Band gap, mean nearest-neighbour distance and electron affinity computed for a set of films with (10-11) faces

For this entry we calculated the band gap, mean nearest-neighbour distance and electron affinity of 7 films with (10-11) faces, using r2SCAN+D3(BJ) as implemented in the unnamed code.

\begin{tabular}{lrrrrr}
\hline
crystal & crystal structure & film & band gap (eV) & mean nearest-neighbour distance (Å) & electron affinity (eV) \\
\hline
GeO2(10-11) & P3\_121 & 6.9 Å & 2.278 & 1.7078 & 5.696 \\
GaInO3(10-11) & R-3 & 8.6 Å & 1.746 & 1.9143 & 4.809 \\
ZnGeO3(10-11) & R-3 & 4.1 Å & 2.896 & 1.8799 & 3.866 \\
LiNbO3(10-11) & R-3 & 13.0 Å & 4.128 & 1.8920 & 3.564 \\
MgZn2N2(10-11) & P-3m1 & 12.8 Å & 0.681 & 2.0558 & 3.194 \\
Al2O3(10-11) & R-3c & 7.9 Å & 4.625 & 1.7644 & 3.015 \\
Ca2SF2(10-11) & P-3m1 & 9.0 Å & 1.410 & 2.3005 & 0.912 \\
\hline
\end{tabular}

The largest band gap belongs to Al2O3(10-11), with 4.625 eV, and the smallest band gap to MgZn2N2(10-11), with 0.681 eV. If you sort by mean nearest-neighbour distance, you will see the band gap fall as the mean nearest-neighbour distance rises for most of the crystals, though not for every one. For LiNbO3(10-11) and GeO2(10-11) the rule breaks down. The mean nearest-neighbour distance is 1.8920 Å for LiNbO3(10-11) and 1.7078 Å for GeO2(10-11), while the band gap is 4.128 eV for LiNbO3(10-11) and 2.278 eV for GeO2(10-11), so the band gap of LiNbO3(10-11) is larger.